For 9 crystals of space group P4/mmm, the net spin moments per atom given below were calculated at the PBEsol level using SIESTA 5.4.2. The structures used here are those obtained from an earlier relaxation with PBE. Unlike the other columns, the mean atomic mass is determined by the formula alone.

\begin{tabular}{lrr}
\hline
crystal & net moment per atom (μB) & mean atomic mass (u) \\
\hline
GaFe2Co3 & 1.64 & 59.7 \\
Fe2NiCu & 1.52 & 58.5 \\
MnNi9Pt2 & 0.82 & 81.1 \\
CoNi9Pt2 & 0.72 & 81.4 \\
Ni9PdPt2 & 0.62 & 85.4 \\
Sr2ZrMnO6 & 0.31 & 41.7 \\
BaCoCO2 & 0.16 & 48.1 \\
SrCoCO2 & 0.15 & 38.1 \\
CaCoCO2 & 0.13 & 28.6 \\
\hline
\end{tabular}

Mean atomic mass and net spin moment per atom broadly go together in this set, with a higher mean atomic mass usually matched by a larger net spin moment per atom. The tendency does not hold for Ni9PdPt2 and GaFe2Co3. Although Ni9PdPt2 has a higher mean atomic mass (85.4 u, against 59.7 u for GaFe2Co3), its net spin moment per atom of 0.62 μB is smaller than the 1.64 μB of GaFe2Co3. A further exception concerns CoNi9Pt2 and Fe2NiCu. CoNi9Pt2 has the higher mean atomic mass (81.4 u against 58.5 u), yet its net spin moment per atom (0.72 μB) is smaller than that of Fe2NiCu (1.52 μB).